# Calculated mean nearest-neighbour distance and density of crystals of space group Pmma

Collected here are the mean nearest-neighbour distance and density of 9 crystals of space group Pmma, as obtained from MACE-MPA-0 calculations in MACE. The mean atomic mass in the table is not a result of the calculations but follows from the formula.

<table>
<tr><th>crystal</th><th>mean nearest-neighbour distance (Å)</th><th>density (g/cm³)</th><th>mean atomic mass (u)</th></tr>
<tr><td>TiSnO4</td><td>1.8574</td><td>2.331</td><td>38</td></tr>
<tr><td>LiSbTe2</td><td>3.0248</td><td>5.540</td><td>96</td></tr>
<tr><td>GeSnO4</td><td>1.9499</td><td>5.607</td><td>43</td></tr>
<tr><td>TiFeH2</td><td>1.7686</td><td>5.715</td><td>26</td></tr>
<tr><td>VMoN2</td><td>2.1163</td><td>7.668</td><td>44</td></tr>
<tr><td>ZrHfN2</td><td>2.2850</td><td>10.340</td><td>74</td></tr>
<tr><td>TiPt</td><td>2.7424</td><td>12.901</td><td>121</td></tr>
<tr><td>VPt</td><td>2.6865</td><td>14.267</td><td>123</td></tr>
<tr><td>IrMo</td><td>2.7190</td><td>16.078</td><td>144</td></tr>
</table>

Where the mean atomic mass is higher, the mean nearest-neighbour distance is mostly larger too. For VPt and LiSbTe2 the tendency does not hold. With 123 u, the mean atomic mass of VPt is higher than the 96 u of LiSbTe2, yet its mean nearest-neighbour distance, 2.6865 Å, is smaller than 3.0248 Å.